The table lists the effective hole mass, band gap and effective electron mass of 6 crystals that contain sulfur, calculated with PW91 in FLEUR. These calculations use structures that had already been relaxed with r2SCAN. Unlike the other columns, the mean atomic mass comes from the formula alone and was not calculated.

| crystal | mean atomic mass (u) | hole mass (mₑ) | band gap (eV) | electron mass (mₑ) |
|---|---|---|---|---|
| BaS (rock salt) | 84.70 | 0.597 | 2.239 | 0.450 |
| ZnS (wurtzite) | 48.72 | 0.438 | 2.184 | 0.177 |
| CdS (wurtzite) | 72.23 | 0.336 | 1.128 | 0.125 |
| Zn4TeSe2S (P3m1) | 72.39 | 0.262 | 0.373 | 0.108 |
| Pb3SeS2 (I4/mmm) | 127.45 | 0.137 | 0.382 | 0.143 |
| PbS (rock salt) | 119.63 | 0.136 | 0.428 | 0.151 |

Crystals with a larger band gap tend to have a larger effective electron mass as well, though not without exception. An exception can be seen in CdS and Pb3SeS2. With a band gap of 1.128 eV against 0.382 eV, CdS has the larger band gap, and still its effective electron mass is smaller: 0.125 mₑ against 0.143 mₑ for Pb3SeS2. The band gap ranges from 0.373 eV for Zn4TeSe2S to 2.239 eV for BaS.